For 10 crystals that contain nitrogen, the bulk modulus, entropy at 298 K and minimum direct gap were obtained from PBEsol calculations carried out with VASP, and the results are collected in the following table.

\begin{tabular}{lrrr}
\hline
crystal & bulk modulus (GPa) & entropy at 298 K (J/(K·mol of atoms)) & minimum direct gap (eV) \\
\hline
AlB2N3 (Cmc2\_1) & 307.5 & 6.18 & 4.761 \\
AlBN2 (P-4m2) & 268.6 & 7.49 & 2.922 \\
GaN (rock salt) & 231.7 & 20.27 & 2.789 \\
Y2ScGaN4 (R-3m) & 187.0 & 20.24 & 1.338 \\
AlBPN (R3m) & 171.7 & 10.83 & 1.561 \\
ScGaN2 (Cm) & 154.8 & 17.06 & 0.754 \\
AlBAsN (R3m) & 152.9 & 13.94 & 0.567 \\
YScN2 (P3m1) & 141.4 & 18.60 & 1.863 \\
SrZn2N2 (P-3m1) & 122.2 & 24.85 & 0.570 \\
CdCN2 (R-3m) & 98.2 & 21.26 & 2.370 \\
\hline
\end{tabular}

The extremes of the entropy at 298 K in this set are SrZn2N2, at 24.85 J/(K·mol of atoms), and AlB2N3, at 6.18 J/(K·mol of atoms), the former being the highest and the latter the lowest. A higher bulk modulus is usually accompanied by a lower entropy at 298 K in this table. Not every pair follows the trend. GaN, whose bulk modulus is higher than that of AlBAsN (231.7 GPa versus 152.9 GPa), has an entropy at 298 K of 20.27 J/(K·mol of atoms), which is higher than the 13.94 J/(K·mol of atoms) found for AlBAsN. Similarly, whereas Y2ScGaN4 has a higher bulk modulus than ScGaN2 (187.0 GPa and 154.8 GPa respectively), the entropy at 298 K of Y2ScGaN4 is higher than that of ScGaN2, with values of 20.24 J/(K·mol of atoms) and 17.06 J/(K·mol of atoms). The 4 crystals that contain boron have a mean entropy at 298 K of 9.61 J/(K·mol of atoms), compared with 20.38 J/(K·mol of atoms) for the others.